**Table of densities of states near the Fermi level for crystals that contain titanium**

PW91 calculations in GPAW give the densities of states near the Fermi level shown below for 14 crystals that contain titanium. These calculations use structures relaxed with PBEsol. Mean atomic masses come directly from the formulas, not from the calculations.

| crystal | structure | DOS within 0.2 eV of the Fermi level (states/eV per atom) | mean atomic mass (u) |
|---|---|---|---|
| Hf3TiAlSi3 | Pm | 0.42 | 86.82 |
| Ti2W | I4/mmm | 1.71 | 93.19 |
| Ti2Si3Ge | Amm2 | 0.82 | 42.10 |
| HfTi2NbN4 | P4mm | 0.40 | 52.89 |
| Ti2AlN | P6_3/mmc | 0.47 | 34.18 |
| HfTiSiGe | Pm | 0.34 | 81.77 |
| TiTaAl3Ni3 | R3m | 0.32 | 60.73 |
| TiWO4 | Cmmm | 0.60 | 49.28 |
| TiAl2BiO6 | R32 | 0.31 | 40.68 |
| ZrTiSi4 | Amm2 | 0.23 | 41.91 |
| TiCoNiSi2 | I-4m2 | 0.76 | 44.33 |
| SrTiSi2 | Pmc2_1 | 0.85 | 47.91 |
| TiNbCo6 | P4/mmm | 1.03 | 61.80 |
| TiTaAl4 | Amm2 | 0.42 | 56.12 |

Ti2W shows the highest density of states near the Fermi level here (1.71 states/eV per atom), while ZrTiSi4 shows the lowest (0.23 states/eV per atom). The mean atomic mass and the density of states near the Fermi level show no clear relation in this table. Although TiTaAl3Ni3 and TiNbCo6 nearly match in mean atomic mass (60.73 u against 61.80 u), their densities of states near the Fermi level are clearly apart, 0.32 states/eV per atom against 1.03 states/eV per atom.